# Comparing densities of states near the Fermi level among crystals that contain cadmium

For 15 crystals that contain cadmium, the densities of states near the Fermi level were computed with LDA. The program used was Elk 10.4.9. The table summarises the results. Before these calculations were made, the structures were relaxed with PBEsol. Only the mean atomic mass is not a calculated quantity here, as it follows from the formula.

```
crystal,structure,mean atomic mass (u),DOS within 0.2 eV of the Fermi level (states/eV per atom)
SrCd,CsCl type,100.02,0.697
ZrCd2,I4/mmm,105.35,0.632
CdTe,rock salt,120.00,0.455
Cd2Ge3,C2/m,88.54,0.442
Cd5Sn,R32,113.46,0.399
MgCd,CsCl type,68.36,0.344
Li2CdGe,Heusler,49.73,0.330
Li2CdSn,Heusler,61.25,0.330
Li2CdPb,Heusler,83.37,0.328
GaCdCu,Pmmm,81.89,0.318
CdAu3,Cu3Au type,175.83,0.305
Cd2SeS,R-3m,83.96,0.265
CdTe,NiAs type,120.00,0.225
EuCd2P2,P-3m1,87.75,0.207
CdSe,NiAs type,95.69,0.079
```

If we compare density of states near the Fermi level and mean atomic mass, no consistent pattern emerges in this set.